Calculated density, formation energy and volume per atom of crystals of space group R3m

For 11 crystals of space group R3m, the table shows the density, formation energy and volume per atom. These were obtained from PBEsol calculations in VASP 6.6.1. The mean atomic mass depends only on the formula, not on the calculations.

```
crystal     density (g/cm³)  mean atomic mass (u)  formation energy (eV/atom)  volume per atom (Å³)
Co2NiRuSi8             5.29                    42                      −0.501                13.143
ZrVWC2                 9.68                    70                      −0.427                12.003
Ga7As6P                5.15                    69                      −0.322                22.296
Al7Sb3P4               3.35                    48                      −0.294                24.003
Ga7P3N4                5.10                    46                      −0.284                14.818
Ga7Sb3P4               4.92                    70                      −0.203                23.559
In5As2P3               5.12                    82                      −0.193                26.503
AlGa4Sb3P2             4.82                    73                      −0.151                25.250
Ga2In5N7               6.72                    58                      −0.131                14.320
Al3Sb2AsP4             3.53                    52                      −0.085                24.643
WSi4C5                 5.46                    36                      −0.036                10.827
```

The volume per atom ranges from 10.827 Å³ for WSi4C5 to 26.503 Å³ for In5As2P3. In most cases, a higher density goes with a smaller volume per atom. The tendency fails for In5As2P3 and Al7Sb3P4. Of the two, In5As2P3 has the higher density, with 5.12 g/cm³ against 3.35 g/cm³. But the volume per atom of In5As2P3 is larger: 26.503 Å³ against 24.003 Å³. The atoms of In5As2P3 are heavier on average than those of Al7Sb3P4, at 82 u against 48 u. This outweighs the larger volume per atom of In5As2P3. So In5As2P3 is the denser crystal. Among the crystals, 7 contain phosphorus. Their mean volume per atom is 23.010 Å³, against 12.573 Å³ for the rest.

Whether each crystal can be made is not settled by such calculations. Some of them exist only on paper.